**Crystals that contain nickel, density and mean nearest-neighbour distance**

We calculated density and mean nearest-neighbour distance for 17 crystals that contain nickel with PBEsol, running SIESTA. The values follow. Mean atomic masses come from the formulas, not from the calculations.

| crystal | mean atomic mass (u) | density (g/cm³) | mean nearest-neighbour distance (Å) |
|---|---|---|---|
| Ni3Au3Sn2 (R-3m) | 126 | 13.2 | 2.5985 |
| HfNi2 (cubic Laves) | 99 | 12.4 | 2.5464 |
| Hf2NiPtGe2 (P-4m2) | 126 | 11.8 | 2.5501 |
| NiPdBi2 (P-3m1) | 146 | 11.6 | 2.7199 |
| NiPd3 (Cu3Au type) | 94 | 11.5 | 2.6806 |
| Mn3NiPdPt (Pmm2) | 88 | 10.6 | 2.5973 |
| ZnNiCu2 (P4/mmm) | 63 | 9.2 | 2.4940 |
| Ni2PdPtSi2Ge2 (Pm) | 78 | 9.1 | 2.3954 |
| MnGaNi2 (Heusler) | 61 | 8.6 | 2.4794 |
| CoNi3Ge4 (Pm) | 66 | 8.4 | 2.3274 |
| NiGe (Pnma) | 66 | 8.3 | 2.3388 |
| NbCo2NiSi2 (Pmn2_1) | 54 | 7.5 | 2.3316 |
| NiC (Cmcm) | 35 | 7.4 | 1.7070 |
| ZnNi3O4 (Pm-3m) | 38 | 7.1 | 2.0768 |
| BaNi2As2 (C2/m) | 81 | 6.9 | 2.5419 |
| MgNiSb (half-Heusler) | 68 | 6.2 | 2.6144 |
| TiNiSi2Ge2 (F222) | 51 | 6.1 | 2.5859 |

At the ends of the mean nearest-neighbour distance range stand NiC, with 1.7070 Å, and NiPdBi2, with 2.7199 Å. A higher mean atomic mass tends to go with a larger mean nearest-neighbour distance, though not without exceptions. Ni2PdPtSi2Ge2 and TiNiSi2Ge2 go against this tendency. The mean atomic mass of Ni2PdPtSi2Ge2 is 78 u and that of TiNiSi2Ge2 is 51 u, but the mean nearest-neighbour distance of Ni2PdPtSi2Ge2, 2.3954 Å, is smaller than that of TiNiSi2Ge2, 2.5859 Å. Some of these crystals exist only on paper, and calculations like these do not tell whether all of them can be made.